**Results for films with (11-20) faces: electron affinity, minimum direct gap and surface energy**

In this table you will find 9 films with (11-20) faces. I computed their electron affinity, minimum direct gap and surface energy with PBE, running the unnamed code.

| crystal | crystal structure | film | electron affinity (eV) | minimum direct gap (eV) | surface energy (J/m²) |
|---|---|---|---|---|---|
| CdHg2Te2Se(11-20) | P3m1 | 4.6 Å | 3.8 | 1.5 | 0.098 |
| Cd2Hg2Te3Se(11-20) | R3m | 9.3 Å | 4.3 | 0.9 | 0.138 |
| Cs2O(11-20) | R-3m | 6.4 Å | 1.6 | 0.6 | 0.159 |
| Cd5Te4Se(11-20) | R3m | 4.6 Å | 3.6 | 1.9 | 0.159 |
| Mg2Cd2TeSe3(11-20) | P3m1 | 4.4 Å | 3.5 | 2.5 | 0.236 |
| In4P3N(11-20) | R3m | 10.2 Å | 4.6 | 0.6 | 0.436 |
| ZnGeN2(11-20) | R3m | 4.8 Å | 5.0 | 0.8 | 1.226 |
| InN(11-20) | wurtzite | 7.2 Å | 4.8 | 0.6 | 1.239 |
| AlN(11-20) | P6_3/mmc | 9.9 Å | 2.7 | 2.0 | 1.986 |

Of the crystals in the table, AlN(11-20) has the highest surface energy (1.986 J/m²) and CdHg2Te2Se(11-20) the lowest (0.098 J/m²). A plot of electron affinity against surface energy for these crystals would show no clear trend. Of the crystals in the table, 4 contain nitrogen. Their mean surface energy is 1.222 J/m², against 0.158 J/m² for the remaining ones.